## Point defects in crystals that contain calcium and their gap between filled and empty levels and defect formation energy

Below you'll find the gap between filled and empty levels and defect formation energy of 10 point defects in crystals that contain calcium. Everything was calculated in VASP 6.6.1 at the PBEsol level.

| crystal | crystal structure | defect | gap between filled and empty levels (eV) | defect formation energy (eV) |
|---|---|---|---|---|
| CaMgTe2 | P3m1 | Ca-on-Mg antisite, +1.2% biaxial strain in the (0001) plane, cell of 36 atoms | 2.1 | −1.27 |
| CaTi2PbO6 | P4mm | Pb-on-Ca antisite, cell of 40 atoms | 1.9 | 4.04 |
| CaSO4 | P6_222 | S interstitial, cell of 37 atoms | 1.3 | 2.60 |
| CaHf2PbO6 | Imm2 | O vacancy (site 1 of 3), cell of 39 atoms | 1.2 | 6.14 |
| CaMgZnO3 | P3m1 | O vacancy (next to 3 Mg and 1 Zn), cell of 23 atoms | 1.2 | 5.26 |
| CaCl2 | Pnnm | Cl vacancy, cell of 23 atoms | 0.7 | 0.89 |
| BaCaGa4O8 | Imm2 | Ga vacancy, cell of 27 atoms | 0.3 | 9.67 |
| Rb2Ca2SbAs | P4mm | Ca vacancy, +1.5% biaxial strain in the (001) plane, cell of 23 atoms | 0.0 | 3.89 |
| Ca2AuAs | Immm | Au-on-Ca antisite, −3% biaxial strain in the (110) plane, cell of 32 atoms | 0.0 | 2.17 |
| Ca3PI3 | I4_132 | Cu interstitial, cell of 29 atoms | 0.0 | 1.86 |

If you try to line up gap between filled and empty levels against defect formation energy here, no pattern really shows up.

The defect energies are for neutral defects, with atoms exchanged with the pure elements.